## Calculated substitution energy and distance to the site's neighbours for zinc-doped crystals

Calculations with PET-OMAD-S in UPET provide the substitution energy and distance to the site's neighbours of the 8 zinc-doped crystals compiled below.

| crystal | crystal structure | defect | substitution energy (eV) | mean distance to neighbours (Å) |
|---|---|---|---|---|
| MgHgPtSi | P6_3mc | Zn-doped, cell of 32 atoms | -0.390 | 2.795 |
| MgCu4Sn | F-43m | Zn-doped, cell of 24 atoms | -0.160 | 2.462 |
| La3Al11 | Immm | Zn-doped, cell of 28 atoms | 0.057 | 3.038 |
| Ir | fcc | Zn-doped, cell of 27 atoms | 0.174 | 2.706 |
| AlInAs2 | R3m | Zn-doped, −1.2% biaxial strain in the (0001) plane, cell of 28 atoms | 0.283 | 2.439 |
| Li6Tl5Cd | P3m1 | Zn-doped, cell of 36 atoms | 0.305 | 3.090 |
| GaAlAs2 | R3m | Zn-doped, cell of 28 atoms | 0.590 | 2.441 |
| TiRuGe | P4/nmm | Zn-doped, cell of 24 atoms | 1.485 | 2.673 |

Sorting the crystals by distance to the site's neighbours does not produce any clear ordering in substitution energy. The distance to the site's neighbours ranges from 2.439 Å for Zn-doped AlInAs2 to 3.090 Å for Zn-doped Li6Tl5Cd.

Only neutral defects are treated, and their energies are referenced to the pure elements, with which atoms are exchanged.